Data set of crystals of three elements: density and static permittivity

The density and static permittivity listed here for 8 crystals of three elements are calculated values. We obtained them with PBEsol in VASP.

```
crystal,structure,density (g/cm³),static relative permittivity
MgGa2Te4,I-4,5.09,12
ScOF,R-3m,4.12,18
Hf2GeN4,P2_1/m,7.96,15
LiBO2,I-42d,2.88,8
LiSi2N3,Cmc2_1,2.99,9
NaLiO,Pnma,2.56,11
AlPO4,P3_221,2.56,5
YInO3,R32,6.14,15
```

As a rule, the static permittivity is higher where the density is higher. This is a tendency, not a strict law. Compare Hf2GeN4 with ScOF. Although Hf2GeN4 has the higher density (7.96 g/cm³, against 4.12 g/cm³), its static permittivity of 15 is lower than the 18 of ScOF. If you separate the 3 crystals that contain lithium from the others, their mean static permittivity is 9, against 13 for the remainder.